Debye temperature, mean nearest-neighbour distance, band gap and bulk modulus for a set of crystals that contain zinc

This section collects Debye temperature, mean nearest-neighbour distance, band gap and bulk modulus for 16 crystals that contain zinc. The values are results of PBEsol calculations carried out with VASP.

```
crystal               elastic Debye temperature (K)  mean nearest-neighbour distance (Å)  band gap (eV)  bulk modulus (GPa)
ZnBe3SeS3 (R3m)                                 501                                 2.15          1.362               85.38
ScZnAlSnN4 (Pm)                                 497                                 1.98          0.791              156.01
ZnSiAsP (I2_12_12_1)                            420                                 2.31          1.014               83.40
Mg5ZnSe6 (C2/m)                                 371                                 2.69          0.973               67.71
Zn3Ni (Cu3Au type)                              346                                 2.60          0.000              136.13
CdZnS2 (P-4m2)                                  275                                 2.38          1.375               69.64
CdZnS2 (R3m)                                    272                                 2.37          1.266               68.11
MgZn2Se3 (Imm2)                                 256                                 2.46          1.605               58.43
Zn2TeSe (Pmc2_1)                                242                                 2.49          1.027               56.75
Zn2CdTe2Se (I-4m2)                              209                                 2.59          0.754               51.00
Zn2HgTeSe2 (P3m1)                               200                                 2.50          0.000               54.13
KZnSb (P4/nmm)                                  190                                 2.99          0.000               25.78
CaMg2ZnCd2Se6 (Cm)                              182                                 2.56          1.441               47.39
ZnCd3Te2Se2 (P3m1)                              182                                 2.64          0.225               48.28
ZnCd3Te4 (P-4m2)                                174                                 2.75          0.718               43.68
Ac2ZnPb (Heusler)                               136                                 3.45          0.000               46.74
```

There is a general tendency for the bulk modulus to be higher in crystals whose Debye temperature is higher. Not every pair follows the rule. For ZnSiAsP the Debye temperature is 420 K and for Zn3Ni it is 346 K, yet the bulk modulus of ZnSiAsP (83.40 GPa) is lower than that of Zn3Ni (136.13 GPa). The same kind of deviation is seen between Mg5ZnSe6 and CdZnS2 (P-4m2). The Debye temperature of Mg5ZnSe6 is higher than that of CdZnS2 (P-4m2) (371 K and 275 K), and yet the bulk modulus of Mg5ZnSe6 is lower, at 67.71 GPa against 69.64 GPa. Although ZnBe3SeS3 and ScZnAlSnN4 are very close in Debye temperature, at 501 K and 497 K, their values of the bulk modulus, 85.38 GPa and 156.01 GPa, are clearly apart. Of all entries, Ac2ZnPb shows the lowest Debye temperature, 136 K, and ZnBe3SeS3 the highest, 501 K. Averaged over the 5 crystals that contain tellurium, the Debye temperature is 201 K. For the remaining crystals the average is 313 K.

Measured band gaps are usually larger than those calculated with PBEsol.